# Ionisation energy, electron affinity and minimum direct gap of films with (110) faces: calculated values

The ionisation energy, electron affinity and minimum direct gap of 17 films with (110) faces are given below. These values come from calculations with HSE06@PBE in GPAW. The crystal structures were relaxed beforehand with PBEsol.

```
crystal,crystal structure,film,ionisation energy (eV),electron affinity (eV),minimum direct gap (eV)
LiF(110),rock salt,4.3 Å,8.7,1.00,7.67
KNaSe(110),half-Heusler,7.7 Å,4.6,2.01,2.69
LiAlF4(110),–,"9 Å, F at the surface",11.5,2.57,8.98
AlN(110),zinc blende,7.7 Å,6.4,2.86,3.97
K2Tl3I5(110),–,"15 Å, K at the surface",5.3,2.94,2.79
GaAlN2(110),P4/mmm,8.3 Å,5.1,3.03,2.83
In2AsP(110),I-42d,4.2 Å,5.6,3.34,2.33
BeTe(110),zinc blende,9.9 Å,5.6,3.42,2.93
ZnCl2(110),I-42d,9.7 Å,8.8,3.47,5.29
Cd5Te2S3(110),–,"10 Å, Te at the surface",5.4,3.73,1.63
In5Sb3As2(110),–,"12 Å, As at the surface",4.9,4.01,0.87
GeS2(110),I-42d,9.8 Å,7.4,4.29,3.10
GeSe2(110),I-42d,10.2 Å,6.7,4.39,2.33
In2TeS(110),Pmn2_1,7.8 Å,5.7,4.47,1.28
Ga2AsP(110),I-42d,5.9 Å,5.5,4.69,1.16
Sn2SeS3(110),Imm2,10.5 Å,6.4,4.93,1.49
GeO2(110),C222_1,13.2 Å,8.3,5.91,2.39
```

A tendency appears when we sort by the electron affinity. As the electron affinity becomes larger, the minimum direct gap mostly becomes smaller. An exception to the trend: ZnCl2(110) has a larger electron affinity than KNaSe(110) (3.47 eV against 2.01 eV), but a larger minimum direct gap (5.29 eV against 2.69 eV).

For LiAlF4(110) the minimum direct gap is 8.98 eV, the largest value in the table. For In5Sb3As2(110) it is 0.87 eV, the smallest value. We now average the minimum direct gap over two groups. For the 3 crystals that contain aluminium, the mean is 5.26 eV. For all others it is 2.71 eV.